**Summary of work function and density of states near the Fermi level in films with (110) faces**

Below are 14 films with (110) faces with their work function and density of states near the Fermi level, all computed at the PBEsol level using CP2K 2026.2. The structures had been relaxed beforehand with PBE.

\begin{tabular}{lrrrr}
\hline
crystal & crystal structure & film & work function (eV) & DOS within 0.2 eV of the Fermi level (states/eV per atom) \\
\hline
TaV4(110) & C2/m & 4.1 Å & 4.32 & 1.96 \\
IrRu(110) & P4/mmm & 7.7 Å & 5.51 & 1.27 \\
ScHfRu2(110) & P4/mmm & 6.8 Å & 4.53 & 1.04 \\
AlRu(110) & CsCl type & 12.7 Å & 4.98 & 0.94 \\
IrMo(110) & Pmma & 10.6 Å & 4.64 & 0.89 \\
W(110) & – & 11 Å, W at the surface & 4.89 & 0.69 \\
Mn2ZnNi(110) & P4/mmm & 4.1 Å & 4.14 & 0.63 \\
MnGa(110) & P4/mmm & 13.4 Å & 4.79 & 0.58 \\
TaB(110) & – & 11 Å, Ta at the surface & 4.49 & 0.54 \\
Al2CoRh(110) & P4/mmm & 8.3 Å & 5.01 & 0.54 \\
AlNi(110) & CsCl type & 12.3 Å & 4.99 & 0.50 \\
HfN(110) & rock salt & 12.8 Å & 3.73 & 0.48 \\
ZnAgPt2(110) & P4/mmm & 8.1 Å & 5.01 & 0.48 \\
AlPt(110) & P4/mmm & 11.4 Å & 4.93 & 0.29 \\
\hline
\end{tabular}

In this table, density of states near the Fermi level and work function show no clear relation.